# Calculated density, mean nearest-neighbour distance and formation energy of crystals that contain titanium

For 16 crystals that contain titanium, the density, mean nearest-neighbour distance and formation energy were calculated with SevenNet-0 using SevenNet, and the results are given in the table.

```
crystal	structure	density (g/cm³)	mean nearest-neighbour distance (Å)	formation energy (eV/atom)
TiTe	rock salt	6.666	2.80	-0.5142
KSrTiBiO6	F-43m	5.813	2.17	-2.1114
Ti6GaBSb	P-6	5.615	2.55	-0.5630
ZrTiO4	I-4m2	4.206	2.00	-3.1906
La3TiAl2O9	Cmmm	6.351	2.05	-3.2916
ZrTiSi2	Pmn2_1	4.951	2.54	-0.8566
CaTi2PbO6	I-42m	6.063	2.09	-2.7363
ZrHfTi2O8	I-4m2	5.433	1.87	-3.1866
Na2Ti3Cl8	R-3m	2.540	2.58	-1.6052
ZrHfTiPb3O9	Cm	8.431	2.09	-2.4662
TiSnS4	Imma	3.659	2.47	-0.8445
TiTaNb2Co8	P3m1	9.687	2.49	-0.2380
ZrTi2SnO8	Imm2	5.060	1.99	-2.7566
TiS2	I4_1/amd	3.142	2.38	-1.1803
TiAu	CsCl type	11.562	2.84	-0.3904
TiC	rock salt	4.881	2.17	-0.9270
```

In most cases, the formation energy is higher where the mean nearest-neighbour distance is larger. Counter to the trend, Na2Ti3Cl8 shows a formation energy of −1.6052 eV/atom, which is lower than the −0.8445 eV/atom found for TiSnS4, even though Na2Ti3Cl8 has the larger mean nearest-neighbour distance (2.58 Å against 2.47 Å). The highest formation energy in the table is found for TiTaNb2Co8 (−0.2380 eV/atom), and the lowest formation energy for La3TiAl2O9 (−3.2916 eV/atom). A mean formation energy of −2.8199 eV/atom is obtained for the 7 crystals that contain oxygen, and one of −0.7910 eV/atom for the rest.